Table of crystals with the rock-salt structure that contain sulfur with density, density of states near the Fermi level and volume per atom

The table below lists the density, density of states near the Fermi level and volume per atom of 10 crystals with the rock-salt structure that contain sulfur, all calculated with r2SCAN+rVV10 in VASP.

\begin{tabular}{lrrr}
\hline
crystal & density (g/cm³) & DOS within 0.2 eV of the Fermi level (states/eV per atom) & volume per atom (Å³) \\
\hline
FeS & 4.7 & 1.1 & 15.432 \\
ZrS & 5.8 & 0.6 & 17.704 \\
ThS & 9.4 & 0.6 & 23.266 \\
LaS & 5.6 & 0.5 & 25.220 \\
ScS & 3.6 & 0.5 & 17.600 \\
HS & 2.9 & 0.4 & 9.592 \\
YS & 4.8 & 0.4 & 20.903 \\
HgS & 9.3 & 0.4 & 20.831 \\
LuS & 9.0 & 0.4 & 19.180 \\
GaS & 4.8 & 0.4 & 17.542 \\
\hline
\end{tabular}

On the whole, volume per atom and density rise together here. Where the volume per atom is larger, the density is usually higher as well. LaS and HgS go against the trend. The volume per atom is larger for LaS (25.220 Å³ versus 20.831 Å³), but the density of LaS (5.6 g/cm³) is lower than that of HgS (9.3 g/cm³). Remember that density is set by mass and volume alone. Dividing the mean atomic mass (u) by the volume per atom (Å³) and multiplying by 1.6605 gives the density in g/cm³.